For 12 crystals of two elements, the minimum direct gaps were calculated with FLEUR MaX-R8.1 at the PBEsol level. The results are given in the table. All structures had been relaxed previously, using PBE. The column for the mean atomic mass is given by the formula and does not depend on the calculations.

```
crystal    structure  mean atomic mass (u)  minimum direct gap (eV)
Si3N4          I-43d                  20.0                      4.1
MgO        rock salt                  20.2                      4.4
ScN         P6_3/mmc                  29.5                      1.1
ZnO         wurtzite                  40.7                      0.6
ZrO2        I4_1/amd                  41.1                      4.0
BAs         wurtzite                  42.9                      2.0
Na2Te       P6_3/mmc                  57.9                      0.9
WO3           P6/mmm                  58.0                      1.3
SnC         wurtzite                  65.4                      0.8
SnC      zinc blende                  65.4                      0.6
CuBr     zinc blende                  71.7                      0.3
HfC           P6_3mc                  95.3                      0.8
```

A tendency is observed for the minimum direct gap to be smaller where the mean atomic mass is higher. WO3 goes against this: its mean atomic mass is higher than that of ZnO (58.0 u against 40.7 u), yet its minimum direct gap is larger (1.3 eV against 0.6 eV).